# Table of transverse speed of sound, elastic constant C13, bulk modulus and Poisson's ratio for crystals of space group R3m that contain sulfur

Using VASP and LDA, the transverse speed of sound, elastic constant C13, bulk modulus and Poisson's ratio were calculated for 10 crystals of space group R3m that contain sulfur, as listed in the table below.

| crystal | transverse speed of sound (km/s) | C13 (GPa) | bulk modulus (GPa) | Poisson's ratio |
|---|---|---|---|---|
| Zn2SeS | 2.60 | 47.3 | 78 | 0.311 |
| AlCuSeS | 2.67 | 38.9 | 78 | 0.325 |
| GeS | 3.03 | 37.8 | 59 | 0.211 |
| Cd2SeS | 1.77 | 45.6 | 63 | 0.375 |
| Zn3CdSe3S | 2.22 | 47.0 | 71 | 0.333 |
| Sn4SeS7 | 2.43 | 21.1 | 44 | 0.237 |
| Be3CdSe3S | 2.85 | 50.2 | 79 | 0.293 |
| Mg2SeS | 2.47 | 38.6 | 56 | 0.362 |
| Zn3Cd2Se2S3 | 2.21 | 48.3 | 72 | 0.344 |
| MgHgS2 | 1.80 | 45.2 | 63 | 0.379 |

As a rule, the bulk modulus and the elastic constant C13 go up together here, though not in every case. AlCuSeS does not fit this tendency. Its bulk modulus is higher than that of Zn3CdSe3S (78 GPa against 71 GPa), yet its elastic constant C13 is lower (38.9 GPa against 47.0 GPa). Looking at the elastic constant C13, Sn4SeS7 is at the low end of the table with 21.1 GPa and Be3CdSe3S at the high end with 50.2 GPa. The 4 crystals that contain cadmium have a mean elastic constant C13 of 47.8 GPa, the others one of 38.1 GPa.